Notes on maximum atomic spin moments in crystals that contain manganese

Table of maximum atomic spin moments, calculated with PW91 in SIESTA 5.4.2, covering 18 crystals that contain manganese. Structures were relaxed beforehand with PBE. The column of mean atomic mass was worked out from the formulae, not calculated.

```
crystal     structure  mean atomic mass (u)  max. spin moment of an atom (μB)
TaMn             Cmmm                 117.9                             1.001
MnAl        CsCl type                  41.0                             2.571
NaScMn2O6       I-42m                  27.4                             2.596
MnMoN2          P-6m2                  44.7                             2.844
Mn2ZnIn8Cu       P422                  96.4                             3.498
Mn2In8CuAg       P422                 100.0                             3.578
MnInNi2       Heusler                  71.8                             3.588
MnAlNiSn        F-43m                  64.8                             3.610
Mn2In8CuAu       P422                 107.4                             3.676
MnFeSb2O6          R3                  45.0                             3.814
Mn2NiAg        P4/mmm                  69.1                             3.887
MnInNiSn        F-43m                  86.8                             3.946
LiMn        CsCl type                  30.9                             4.094
MnTe        NiAs type                  91.3                             4.252
Li2V3MnO8         R3m                  25.0                             4.263
Sc2MnS4        spinel                  39.0                             4.493
MnWF6             R-3                  44.1                             4.563
Mn2ZnCdTe4        R3m                  99.8                             4.715
```

In this table the maximum atomic spin moment and the mean atomic mass show no clear relation. MnTe and Li2V3MnO8 have nearly the same maximum atomic spin moment (4.252 μB and 4.263 μB) but clearly different mean atomic masses (91.3 u and 25.0 u). Of all entries, Mn2ZnCdTe4 shows the largest maximum atomic spin moment (4.715 μB) and TaMn the smallest (1.001 μB).